Below are 6 crystals of space group P2/m. Their lattice parameter c, lattice parameter b and density were calculated with rVV10. The program was Quantum ESPRESSO.

```
crystal     c (Å)  b (Å)  density (g/cm³)
ZrHfTe2Se2  6.755  3.905            6.544
CaZnCl4     6.654  3.854            2.802
ZnCdCl4     6.523  3.745            3.773
IrOsSe4     6.484  3.690            9.143
HfPtS4      6.038  3.656            6.598
MgZnCl4     6.279  3.629            2.921
```

The lattice parameter b and the lattice parameter c tend to rise together. There may be exceptions. An exception is HfPtS4. Its lattice parameter b of 3.656 Å is larger than the 3.629 Å of MgZnCl4. Its lattice parameter c of 6.038 Å is smaller than the 6.279 Å of MgZnCl4. The lattice parameter c ranges from 6.038 Å for HfPtS4 to 6.755 Å for ZrHfTe2Se2.